### Calculated maximum gap near the Fermi level, substitution energy and maximum atomic spin moment for point defects in crystals that contain oxygen

Calculations with PBE in Quantum ESPRESSO gave the maximum gap near the Fermi level, substitution energy and maximum atomic spin moment of the 11 point defects in crystals that contain oxygen listed here.

| crystal | crystal structure | defect | max. gap near the Fermi level (eV) | substitution energy (eV) | max. spin moment of an atom (μB) |
|---|---|---|---|---|---|
| SiO2 | C2 | N-doped, cell of 24 atoms | 3.7 | 5.1 | 0.529 |
| Zr2SiSnO8 | I-4m2 | Ga-doped, cell of 48 atoms | 3.3 | 5.3 | 0.088 |
| GaBO3 | R-3c | Zn-doped, cell of 40 atoms | 3.0 | 6.2 | 0.141 |
| HfGeO4 | I4_1/a | Nb-doped, cell of 24 atoms | 2.8 | 3.6 | 0.526 |
| LiTaO3 | R3c | Hg-doped, cell of 40 atoms | 2.7 | 5.9 | 0.202 |
| MgZnO2 | Pm | Li-doped, cell of 24 atoms | 2.6 | 0.0 | 0.149 |
| MgHfSi2O7 | C2 | Au-doped, cell of 44 atoms | 2.6 | 7.1 | 0.479 |
| Li2NbMn3O8 | C2/m | Ge-doped, cell of 28 atoms | 0.8 | 1.0 | 3.540 |
| Li2VAlO4 | P2/m | Hg-doped, cell of 32 atoms | 0.7 | 7.5 | 1.314 |
| HfZnFe2O6 | R3 | N-doped, cell of 40 atoms | 0.5 | 3.8 | 3.483 |
| ZnCr2O4 | I4_1/amd | H-doped, cell of 28 atoms | 0.4 | 4.5 | 2.538 |

The calculated maximum atomic spin moment was largest for Ge-doped Li2NbMn3O8 (3.540 μB) and smallest for Ga-doped Zr2SiSnO8 (0.088 μB). A larger maximum gap near the Fermi level generally went together with a smaller maximum atomic spin moment.

One exception was N-doped SiO2: its maximum gap near the Fermi level was larger than that of Li-doped MgZnO2 (3.7 eV against 2.6 eV), yet its maximum atomic spin moment was larger (0.529 μB against 0.149 μB). Ge-doped Li2NbMn3O8 and H-doped ZnCr2O4 formed a further exception: Ge-doped Li2NbMn3O8 had the larger maximum gap near the Fermi level of the two (0.8 eV against 0.4 eV), yet its maximum atomic spin moment of 3.540 μB was larger than the 2.538 μB of H-doped ZnCr2O4. The mean maximum atomic spin moment was 2.057 μB for the 3 crystals that contain zinc, and 0.852 μB for the rest.